Computed density, mean nearest-neighbour distance and band gap of crystals of two elements

Below you find the density, mean nearest-neighbour distance and band gap for 8 crystals of two elements. The numbers are calculated values. We used GFN1-xTB in tblite 0.8.0.

```
crystal           density (g/cm³)  mean nearest-neighbour distance (Å)  band gap (eV)
ZrS2 (Fd-3m)                3.488                               2.5426            0.8
AgCl (P6_3/mmc)             4.601                               2.6250            2.5
MoSe3 (P4/ncc)              5.166                               2.3582            0.3
WSe3 (P4/nmm)               5.568                               2.3628            0.0
CuBr (rock salt)            5.980                               2.7107            1.4
AgBr (rock salt)            6.203                               2.9292            1.8
AgCl (CsCl type)            6.266                               2.9110            1.4
WS2 (Pnma)                  7.682                               2.3895            0.0
```

AgBr has the largest mean nearest-neighbour distance in the table, at 2.9292 Å. MoSe3 has the smallest mean nearest-neighbour distance, at 2.3582 Å. In most cases a larger mean nearest-neighbour distance goes with a larger band gap. Take AgCl (CsCl type) and AgCl (P6_3/mmc). The mean nearest-neighbour distance of AgCl (CsCl type) is larger, 2.9110 Å against 2.6250 Å. But its band gap is smaller, 1.4 eV against 2.5 eV.